### Results for films with (11-20) faces: mean nearest-neighbour distance and surface energy

For 14 films with (11-20) faces, mean nearest-neighbour distance and surface energy were calculated with PBEsol in VASP. The table sums up what came out.

```
crystal,crystal structure,film,mean nearest-neighbour distance (Å),surface energy (J/m²)
ZnSnSb2(11-20),R3m,4.4 Å,2.66,0.4
NaInSe2(11-20),R-3m,6.0 Å,2.69,0.5
GePb2C(11-20),R3m,8.1 Å,2.26,-0.1
GaIn2P3(11-20),P3m1,6.1 Å,2.43,0.7
Cd2Pb3Te4Se(11-20),R-3m,4.4 Å,2.82,0.2
Al3CoCu(11-20),P3m1,6.1 Å,2.40,1.8
Al3NiCu(11-20),P-3m1,4.1 Å,2.43,1.6
ZnCdNiSn(11-20),P3m1,4.2 Å,2.48,0.9
MgBi(11-20),WC type,5.5 Å,3.01,0.5
GaInN2(11-20),R-3m,9.4 Å,2.03,1.5
PdPtSnSb(11-20),P3m1,4.1 Å,2.62,0.8
ZrNbC2(11-20),R-3m,9.6 Å,2.17,3.4
MgS2(11-20),R-3m,7.9 Å,2.23,0.6
GaAgO2(11-20),P3m1,7.8 Å,1.92,-0.1
```

Knowing the surface energy of a crystal here tells you little about its mean nearest-neighbour distance.